Crystals that contain gallium: densities of states near the Fermi level

The table below covers 14 crystals that contain gallium. The densities of states near the Fermi level in it were calculated with WC, using SIESTA. One thing to keep in mind: the structures were relaxed beforehand with a different method, r2SCAN. Keep in mind that the mean atomic mass comes from the formula, not from the calculations.

```
crystal     structure  mean atomic mass (u)  DOS within 0.2 eV of the Fermi level (states/eV per atom)
ZnGa2GeO6      P4/mmm                  37.3                                                      0.371
V2GaC        P6_3/mmc                  45.9                                                      0.570
AlGa3As2N2       Cmm2                  51.8                                                      0.145
AlGaNi2       Heusler                  53.5                                                      0.422
GaNi7P2        I4/mmm                  54.3                                                      0.531
CaZn3Ga          I4mm                  61.2                                                      0.380
AlGa4As4N         R3m                  62.0                                                      0.040
SrZn3Ga          I4mm                  70.7                                                      0.425
Ga4SbAs4N         R3m                  71.4                                                      0.028
BaZn3Ga          I4mm                  80.6                                                      0.558
SrGa3Pd          Cmcm                  80.6                                                      0.309
GaCu4Ag2Sn       Amm2                  82.3                                                      0.261
GaMo            P2_13                  82.8                                                      0.722
GaIn3Sb4          R3m                 112.7                                                      0.042
```

Knowing the mean atomic mass of a crystal in this table doesn't really tell you much about its density of states near the Fermi level. Among these crystals, GaMo has the highest density of states near the Fermi level, 0.722 states/eV per atom, while Ga4SbAs4N has the lowest, 0.028 states/eV per atom.

Some of these crystals exist only on paper, and calculations like these cannot tell us which of them can be made.